In a series of unnamed-code calculations with PBE, the volume per atom and minimum direct gap were determined for 16 crystals of space group C2/m that contain oxygen, and the table summarizes the outcome. The column giving the mean atomic mass is determined by the formula of each crystal rather than by the calculations.

| crystal | volume per atom (Å³) | mean atomic mass (u) | minimum direct gap (eV) |
|---|---|---|---|
| MgSiO3 | 10.4 | 20.1 | 4.760 |
| ZrO2 | 15.1 | 41.1 | 4.581 |
| Sc2O3 | 13.2 | 27.6 | 4.439 |
| ZrHfO4 | 14.5 | 55.6 | 4.329 |
| Y2O3 | 14.0 | 45.2 | 4.226 |
| LiNbO3 | 12.7 | 29.6 | 3.782 |
| Zr3HfO8 | 13.0 | 48.3 | 3.635 |
| Si3GeO8 | 8.4 | 23.7 | 3.568 |
| Ta2O5 | 18.5 | 63.1 | 3.404 |
| Mg2As2O7 | 12.3 | 28.2 | 3.220 |
| HfSnO4 | 14.3 | 60.2 | 2.812 |
| Sr4NbAlO8 | 14.0 | 42.7 | 2.631 |
| GaInO3 | 12.8 | 46.5 | 1.492 |
| ZnGeO3 | 11.0 | 37.2 | 1.354 |
| SnO2 | 14.5 | 50.2 | 0.923 |
| LiAu7O4 | 17.4 | 120.8 | 0.376 |

Crystals with a larger volume per atom tend to have a higher mean atomic mass as well, although the trend is not strict. One pair that departs from this trend is ZrO2 and Zr3HfO8. Although the volume per atom of ZrO2 is larger (15.1 Å³ compared with 13.0 Å³), its mean atomic mass of 41.1 u is lower than the 48.3 u found for Zr3HfO8. At the upper end of the volume per atom values stands Ta2O5 with 18.5 Å³, and at the lower end stands Si3GeO8 with 8.4 Å³.